Crystals that contain gallium: calculated volume per atom, band gap and formation energy

For 8 crystals that contain gallium, we calculated the volume per atom, band gap and formation energy with PBEsol, using Quantum ESPRESSO, and the results are collected in the table below. Unlike the other columns, the mean atomic mass comes from the formula rather than from the calculations.

```json
[
  {"crystal": "Ga2InSb3", "structure": "P3m1", "mean atomic mass (u)": 103.3, "volume per atom (Å³)": 30.5, "band gap (eV)": 0.00, "formation energy (eV/atom)": -0.09},
  {"crystal": "GaIn2Sb2As", "structure": "Pmn2_1", "mean atomic mass (u)": 103.0, "volume per atom (Å³)": 30.2, "band gap (eV)": 0.00, "formation energy (eV/atom)": -0.12},
  {"crystal": "GaB3Sb2P2", "structure": "Cmm2", "mean atomic mass (u)": 51.0, "volume per atom (Å³)": 16.6, "band gap (eV)": 0.00, "formation energy (eV/atom)": 0.18},
  {"crystal": "GaCo3N", "structure": "Pm-3m", "mean atomic mass (u)": 52.1, "volume per atom (Å³)": 10.1, "band gap (eV)": 0.00, "formation energy (eV/atom)": -0.23},
  {"crystal": "Ga2In2SbAsP2", "structure": "P3m1", "mean atomic mass (u)": 78.5, "volume per atom (Å³)": 25.4, "band gap (eV)": 0.00, "formation energy (eV/atom)": -0.15},
  {"crystal": "GaFe3N", "structure": "Pm-3m", "mean atomic mass (u)": 50.3, "volume per atom (Å³)": 9.9, "band gap (eV)": 0.00, "formation energy (eV/atom)": -0.27},
  {"crystal": "Y2Sc4GaInN8", "structure": "Fmm2", "mean atomic mass (u)": 40.9, "volume per atom (Å³)": 12.0, "band gap (eV)": 0.64, "formation energy (eV/atom)": -1.45},
  {"crystal": "Ga7AsP6", "structure": "R3m", "mean atomic mass (u)": 53.5, "volume per atom (Å³)": 20.5, "band gap (eV)": 1.22, "formation energy (eV/atom)": -0.39}
]
```

The values of the formation energy span from -1.45 eV/atom, found for Y2Sc4GaInN8, to 0.18 eV/atom, found for GaB3Sb2P2. There is a broad tendency for the formation energy to be lower in crystals whose band gap is larger. The trend does not hold for Ga7AsP6 and Y2Sc4GaInN8. Although the band gap of Ga7AsP6, 1.22 eV, is larger than that of Y2Sc4GaInN8, 0.64 eV, its formation energy is higher, at -0.39 eV/atom against -1.45 eV/atom. The mean formation energy is -0.04 eV/atom among the 4 crystals that contain antimony and -0.58 eV/atom among the rest.